The following table holds calculated values of the change in volume per atom and distance to the site's neighbours for 17 point defects in crystals that contain carbon. The calculations were done with SevenNet-l3i5 in SevenNet 0.13.0.

```json
[
  {"crystal": "Si5SnC6", "crystal structure": "P3m1", "defect": "B-doped, cell of 36 atoms", "change in volume (%)": 1.09, "mean distance to neighbours (Å)": 2.027},
  {"crystal": "Na2MgC2O6", "crystal structure": "R-3", "defect": "N-doped, cell of 44 atoms", "change in volume (%)": 0.58, "mean distance to neighbours (Å)": 1.281},
  {"crystal": "ZrTa4C5", "crystal structure": "R-3m", "defect": "Na-doped, cell of 40 atoms", "change in volume (%)": 0.24, "mean distance to neighbours (Å)": 2.389},
  {"crystal": "B4C", "crystal structure": "R-3m", "defect": "2.08% Si", "change in volume (%)": 1.41, "mean distance to neighbours (Å)": 1.921},
  {"crystal": "CO2", "crystal structure": "P4_12_12", "defect": "12.5% Sb", "change in volume (%)": 17.41, "mean distance to neighbours (Å)": 2.031},
  {"crystal": "V2AlC", "crystal structure": "P6_3/mmc", "defect": "Zn-doped, cell of 32 atoms", "change in volume (%)": -0.14, "mean distance to neighbours (Å)": 2.832},
  {"crystal": "TiNbAlC", "crystal structure": "P-3m1", "defect": "Ta-doped, cell of 32 atoms", "change in volume (%)": 0.17, "mean distance to neighbours (Å)": 2.156},
  {"crystal": "Hf4CN2", "crystal structure": "I4/mmm", "defect": "O-doped, cell of 35 atoms", "change in volume (%)": -0.10, "mean distance to neighbours (Å)": 2.336},
  {"crystal": "Ta6CN2", "crystal structure": "P-31m", "defect": "F-doped, cell of 27 atoms", "change in volume (%)": 1.11, "mean distance to neighbours (Å)": 2.286},
  {"crystal": "GaMo2C", "crystal structure": "P6_3/mmc", "defect": "6.25% W", "change in volume (%)": 0.05, "mean distance to neighbours (Å)": 2.107},
  {"crystal": "Hf2Al4C5", "crystal structure": "R-3m", "defect": "25% In", "change in volume (%)": 6.63, "mean distance to neighbours (Å)": 2.308},
  {"crystal": "Si3C", "crystal structure": "P3m1", "defect": "25% P", "change in volume (%)": 8.04, "mean distance to neighbours (Å)": 2.320},
  {"crystal": "In2TeC", "crystal structure": "R3m", "defect": "25% Zn", "change in volume (%)": 2.12, "mean distance to neighbours (Å)": 2.245},
  {"crystal": "Si4GeSn2C5", "crystal structure": "Cm", "defect": "25% B", "change in volume (%)": -6.35, "mean distance to neighbours (Å)": 1.765},
  {"crystal": "ZnGeCS", "crystal structure": "I2_12_12_1", "defect": "I-doped, cell of 32 atoms", "change in volume (%)": 2.63, "mean distance to neighbours (Å)": 2.686},
  {"crystal": "Hf5Al2C3", "crystal structure": "R-3m", "defect": "16.7% B", "change in volume (%)": 0.89, "mean distance to neighbours (Å)": 2.355},
  {"crystal": "Ti2W2SiC3", "crystal structure": "P-3m1", "defect": "25% Nb", "change in volume (%)": 1.35, "mean distance to neighbours (Å)": 2.267}
]
```

The distance to the site's neighbours is largest for Zn-doped V2AlC (2.832 Å) and smallest for N-doped Na2MgC2O6 (1.281 Å). When the crystals are compared by change in volume per atom and by distance to the site's neighbours, no clear connection between the two is found.